# Work function, surface energy, net spin moment per atom and density of states near the Fermi level for a set of films that contain nickel

The table below lists the work function, surface energy, net spin moment per atom and density of states near the Fermi level of 16 films that contain nickel, all calculated with PBE in VASP.

| crystal | crystal structure | film | work function (eV) | surface energy (J/m²) | net moment per atom (μB) | DOS within 0.2 eV of the Fermi level (states/eV per atom) |
|---|---|---|---|---|---|---|
| FeCo2Ni2(110) | I4/mmm | 7.0 Å | 4.6 | 2.302 | 1.52 | 1.2 |
| Fe3Ni2(110) | I4/mmm | 3.5 Å | 4.5 | 2.281 | 2.03 | 1.1 |
| Fe5Ni(100) | Cmmm | 6.0 Å | 4.7 | 2.242 | 2.37 | 1.1 |
| Fe4Ni(010) | Fmmm | 8.0 Å | 4.7 | 2.232 | 2.23 | 1.0 |
| Fe3CoNiPt(010) | Amm2 | 5.6 Å | 4.7 | 2.231 | 1.94 | 1.1 |
| Al5CoNi4(110) | P4/m | 13.7 Å | 4.3 | 2.066 | 0.01 | 0.5 |
| Fe2CoNi(001) | Cmcm | 4.1 Å | 4.7 | 1.969 | 2.05 | 0.9 |
| Fe5Ni4Pt(110) | Pmmm | 6.3 Å | 4.9 | 1.967 | 1.71 | 0.9 |
| FeCoNi2(110) | Pmm2 | 4.1 Å | 4.9 | 1.942 | 1.53 | 1.1 |
| CoNi2Pd(010) | C2/m | 7.8 Å | 4.5 | 1.931 | 0.92 | 1.4 |
| Ni2Pd(100) | Immm | 4.0 Å | 4.6 | 1.862 | 0.64 | 1.6 |
| Ni4Pd(10-11) | R-3m | 8.9 Å | 4.8 | 1.840 | 0.61 | 1.6 |
| Al3CoNi2(010) | Cmmm | 12.3 Å | 4.8 | 1.593 | 0.00 | 0.6 |
| Al3CoNiPt(110) | C2/m | 14.6 Å | 4.5 | 1.560 | 0.03 | 0.5 |
| NiPd5(10-10) | P-3m1 | 9.6 Å | 4.9 | 1.529 | 0.41 | 1.8 |
| NiPd(100) | C2/m | 13.0 Å | 5.0 | 1.502 | 0.55 | 1.6 |

- Of all the crystals here, Fe5Ni(100) has the largest net spin moment per atom (2.37 μB), while Al3CoNi2(010) has the smallest (0.00 μB).
- On the whole, the net spin moment per atom rises along with the surface energy: where the surface energy is higher, the net spin moment per atom is usually larger too.
- Not every pair follows the trend. Compare FeCo2Ni2(110) and Fe2CoNi(001): the surface energy is 2.302 J/m² for FeCo2Ni2(110) and 1.969 J/m² for Fe2CoNi(001), while the net spin moment per atom is 1.52 μB and 2.05 μB, so here the net spin moment per atom is smaller for the crystal whose surface energy is higher.
- For the 8 crystals in the table that contain iron, the net spin moment per atom averages 1.92 μB. The other crystals have a mean net spin moment per atom of 0.40 μB.